### Results for crystals that contain tin: calculated minimum direct gap, formation energy, mean nearest-neighbour distance and effective hole mass

For each of 11 crystals that contain tin, the minimum direct gap, formation energy, mean nearest-neighbour distance and effective hole mass given in the table were obtained from r2SCAN calculations carried out with VASP 6.6.1.

| crystal | structure | minimum direct gap (eV) | formation energy (eV/atom) | mean nearest-neighbour distance (Å) | hole mass (mₑ) |
|---|---|---|---|---|---|
| Si2GeSnO8 | P-1 | 3.35 | -2.3195 | 1.8061 | 1.363 |
| HfSn3O8 | Pmmm | 2.36 | -2.3974 | 2.0679 | 1.546 |
| SrSnO3 | P6_3mc | 3.01 | -2.2290 | 2.1576 | 2.012 |
| BaSnPbO4 | Cmc2_1 | 3.57 | -2.0571 | 2.1747 | 1.360 |
| Zr3SnPb2O9 | P4/mmm | 2.54 | -2.6463 | 2.2494 | 0.506 |
| HfSnSO2 | P4/mmm | 0.92 | -2.1093 | 2.3123 | 0.132 |
| Cu2ZnSnS4 | I-4 | 0.51 | -0.5840 | 2.3224 | 0.322 |
| PtSnSeS3 | Ima2 | 1.00 | -0.4715 | 2.4470 | 0.562 |
| ZrPtSn2S8 | C2/m | 1.08 | -0.7599 | 2.4735 | 0.944 |
| Zn2CdSnTe2Se2 | Cmm2 | 1.45 | -0.4694 | 2.6242 | 0.623 |
| TaIrSn | half-Heusler | 1.87 | -0.6309 | 2.6839 | 0.682 |

Of all entries, Zn2CdSnTe2Se2 has the highest formation energy and Zr3SnPb2O9 the lowest formation energy, at -0.4694 eV/atom and -2.6463 eV/atom respectively. On the whole, a larger mean nearest-neighbour distance is accompanied by a higher formation energy.

Zr3SnPb2O9 and Si2GeSnO8 go against this tendency. Zr3SnPb2O9 has the larger mean nearest-neighbour distance of the two (2.2494 Å against 1.8061 Å). Yet its formation energy is lower: -2.6463 eV/atom against -2.3195 eV/atom. A comparison of HfSnSO2 and Cu2ZnSnS4 shows that a nearly equal mean nearest-neighbour distance (2.3123 Å, 2.3224 Å) can go with a clearly different formation energy (-2.1093 eV/atom, -0.5840 eV/atom).